Degree of spin polarisation near the Fermi level, density of states near the Fermi level and maximum atomic spin moment of crystals that contain nickel

For 7 crystals that contain nickel, the degree of spin polarisation near the Fermi level, density of states near the Fermi level and maximum atomic spin moment given below were obtained from LDA calculations carried out in SIESTA. The calculations were performed on structures relaxed beforehand with PBEsol. Of the quantities in the table, the mean atomic mass alone is fixed by the formula and is not a calculated result.

```
crystal     structure  mean atomic mass (u)  degree of spin polarisation (%)  DOS within 0.2 eV of the Fermi level (states/eV per atom)  max. spin moment of an atom (μB)
Fe3NiO4          Pmmm                  36.3                            60.38                                                       0.85                               3.6
Fe2CoNi          Cmcm                  57.3                            63.07                                                       0.93                               2.6
Ni3Pd            Cmmm                  70.6                            78.94                                                       1.68                               0.7
Fe6NiPt        P4/mmm                  73.6                            53.25                                                       1.04                               2.6
MnFeNi3Pd3       P2/m                  75.8                            42.63                                                       0.72                               3.4
FeNi5Pt2       P4/mmm                  92.4                            51.57                                                       1.33                               2.9
Ni2AuPd         I-4m2                 105.2                            75.50                                                       1.62                               0.6
```

Fe3NiO4 and Ni2AuPd mark the two ends of the maximum atomic spin moment range, at 3.6 μB and 0.6 μB respectively. A larger maximum atomic spin moment is, for most entries, accompanied by a lower density of states near the Fermi level.

One exception concerns FeNi5Pt2 and Fe2CoNi. The maximum atomic spin moment is larger for FeNi5Pt2 (2.9 μB) than for Fe2CoNi (2.6 μB), whereas the density of states near the Fermi level is higher for FeNi5Pt2 (1.33 states/eV per atom) than for Fe2CoNi (0.93 states/eV per atom). The mean maximum atomic spin moment is 1.6 μB for the 3 crystals that contain palladium and 2.9 μB for all other crystals in the table.